**Crystals of four elements compared by Debye temperature and elastic constant C11**

This table collects 11 crystals of four elements together with their Debye temperature and elastic constant C11. The values come from calculations with PET-OMat-S, run in UPET 0.3.1.

```
crystal,elastic Debye temperature (K),C11 (GPa)
AlInB2N4 (P-4m2),822.1,435
Ta2Nb2WP5 (R-3m),330.0,234
ZrHfAl2Ni2 (P-62m),367.7,213
La2MnFeO6 (Fm-3m),411.1,148
AlGa2In2P5 (I-4m2),364.2,128
Mg3SnTe2S2 (P4/mmm),285.1,95
Si4Ge5Sn2C (P3m1),302.6,93
Mg2AlCuS4 (I-42m),377.2,86
AlIn2Sb2N (P3m1),183.8,59
TiCdCu2Te4 (I-42m),160.1,57
NaGa2CuTe4 (I-42m),163.1,44
```

The highest elastic constant C11 belongs to AlInB2N4 (435 GPa), and the lowest to NaGa2CuTe4 (44 GPa). There is a tendency here: a higher Debye temperature usually goes along with a higher elastic constant C11. Mg2AlCuS4 and Ta2Nb2WP5 go against this. With 377.2 K, Mg2AlCuS4 has the higher Debye temperature (for Ta2Nb2WP5 it is 330.0 K), but the elastic constant C11 of Mg2AlCuS4, 86 GPa, is lower than that of Ta2Nb2WP5, 234 GPa.